# Indium-doped crystals: change in volume per atom, substitution energy and distance to the site's neighbours

The table below lists the change in volume per atom, substitution energy and distance to the site's neighbours of 9 indium-doped crystals, as calculated with LDA in the unnamed plane-wave code.

```
crystal,crystal structure,defect,change in volume (%),substitution energy (eV),mean distance to neighbours (Å)
CdPbTe2,R-3m,"In-doped, cell of 28 atoms",-1.062,0.1,3.0836
Ti2Ag,I4/mmm,"In-doped, cell of 27 atoms",0.874,-0.3,2.8862
AlAgTe2,I-42d,"In-doped, cell of 40 atoms",0.956,0.4,2.7672
Pt2SiGe,Pmc2_1,"In-doped, cell of 32 atoms",1.060,0.0,2.7290
VZn3,Cu3Au type,"In-doped, cell of 32 atoms",1.784,0.4,2.7007
Co3Pd,Pmm2,"In-doped, cell of 32 atoms",1.062,0.4,2.5780
SiGe9,R3m,"In-doped, cell of 40 atoms",1.112,0.8,2.5286
HfMnO3,R3c,"In-doped, cell of 40 atoms",1.805,1.2,2.3270
Si3Ge3N8,Imm2,"In-doped, cell of 28 atoms",3.497,2.9,2.0177
```

A larger distance to the site's neighbours tends to go with a lower substitution energy in this table. This does not hold for In-doped CdPbTe2 and In-doped Ti2Ag. The distance to the site's neighbours of In-doped CdPbTe2 is larger (3.0836 Å against 2.8862 Å), but its substitution energy is higher (0.1 eV against -0.3 eV). The highest substitution energy in the table is found for In-doped Si3Ge3N8 (2.9 eV), the lowest for In-doped Ti2Ag (-0.3 eV). The 3 crystals that contain germanium have a mean substitution energy of 1.2 eV, the others one of 0.4 eV. Only neutral defects were considered, and the pure elements were taken as the source and sink of the exchanged atoms.